For 9 crystals that contain carbon we calculated the densities of states near the Fermi level with PBE in PySCF 2.15.1, and the results are in the table below. These calculations start from structures that had already been relaxed with PBEsol. Keep in mind that the mean atomic mass is worked out from the formula alone.

```
crystal	structure	mean atomic mass (u)	DOS within 0.2 eV of the Fermi level (states/eV per atom)
Pr2CN2O2	P-3m1	50.55	1.253
Nb2PC	P6_3/mmc	57.20	0.316
Ta2NbC3	P-3m1	81.81	0.316
TaC	rock salt	96.48	0.307
SiC	rock salt	20.05	0.149
WC	WC type	97.93	0.137
SiC	NiAs type	20.05	0.116
SnGeSiC	P3m1	57.86	0.044
Si7C	P-4m2	26.08	0.036
```

- In terms of density of states near the Fermi level, Si7C sits at the low end with 0.036 states/eV per atom and Pr2CN2O2 at the high end with 1.253 states/eV per atom.
- Sorting by mean atomic mass does not bring the density of states near the Fermi level into any recognisable order.
- If we split the table, the 4 crystals that contain silicon average 0.086 states/eV per atom in density of states near the Fermi level, and the remaining ones 0.466 states/eV per atom.